For 15 crystals of space group F-43m, elastic constant C44, elastic constant C12 and mean nearest-neighbour distance were calculated with GFN1-xTB, using tblite 0.8.0. The table gives the results.

```json
[
  {"crystal": "Si5PbN8", "C44 (GPa)": 152, "C12 (GPa)": 122.9, "mean nearest-neighbour distance (Å)": 1.904},
  {"crystal": "TiSi4GeN8", "C44 (GPa)": 145, "C12 (GPa)": 122.5, "mean nearest-neighbour distance (Å)": 1.911},
  {"crystal": "Si4GePbN8", "C44 (GPa)": 152, "C12 (GPa)": 113.9, "mean nearest-neighbour distance (Å)": 1.942},
  {"crystal": "MgGa4CdO8", "C44 (GPa)": 47, "C12 (GPa)": 80.8, "mean nearest-neighbour distance (Å)": 2.048},
  {"crystal": "HfSi4GeN8", "C44 (GPa)": 121, "C12 (GPa)": 137.5, "mean nearest-neighbour distance (Å)": 1.933},
  {"crystal": "ZrSi5N8", "C44 (GPa)": 108, "C12 (GPa)": 156.7, "mean nearest-neighbour distance (Å)": 1.892},
  {"crystal": "HfSi5N8", "C44 (GPa)": 117, "C12 (GPa)": 143.4, "mean nearest-neighbour distance (Å)": 1.891},
  {"crystal": "Si5SnN8", "C44 (GPa)": 147, "C12 (GPa)": 125.3, "mean nearest-neighbour distance (Å)": 1.879},
  {"crystal": "LiZr4CuS8", "C44 (GPa)": 25, "C12 (GPa)": 59.4, "mean nearest-neighbour distance (Å)": 2.414},
  {"crystal": "Si7PbC8", "C44 (GPa)": 156, "C12 (GPa)": 135.6, "mean nearest-neighbour distance (Å)": 1.950},
  {"crystal": "Al2AsP", "C44 (GPa)": 45, "C12 (GPa)": 54.8, "mean nearest-neighbour distance (Å)": 2.388},
  {"crystal": "Si7SnC8", "C44 (GPa)": 164, "C12 (GPa)": 139.8, "mean nearest-neighbour distance (Å)": 1.936},
  {"crystal": "TiSi5N8", "C44 (GPa)": 145, "C12 (GPa)": 134.0, "mean nearest-neighbour distance (Å)": 1.864},
  {"crystal": "MgZnGa4O8", "C44 (GPa)": 56, "C12 (GPa)": 83.0, "mean nearest-neighbour distance (Å)": 2.039},
  {"crystal": "In2AsP", "C44 (GPa)": 26, "C12 (GPa)": 51.6, "mean nearest-neighbour distance (Å)": 2.593}
]
```

ZrSi5N8 has the highest elastic constant C12 in the table, 156.7 GPa. In2AsP has the lowest, 51.6 GPa. Mostly, the mean nearest-neighbour distance is smaller in crystals whose elastic constant C12 is higher. The tendency does not always hold. For Si7PbC8, the elastic constant C12 is higher than for TiSi4GeN8 (135.6 GPa against 122.5 GPa), and still its mean nearest-neighbour distance is larger (1.950 Å against 1.911 Å). The same break shows for Si7SnC8 against Si5SnN8. With the higher elastic constant C12, 139.8 GPa against 125.3 GPa, Si7SnC8 still has a mean nearest-neighbour distance that is larger, 1.936 Å against 1.879 Å. Averaged over the 10 crystals that contain silicon, the elastic constant C12 comes to 133.2 GPa. Over the others it comes to 65.9 GPa.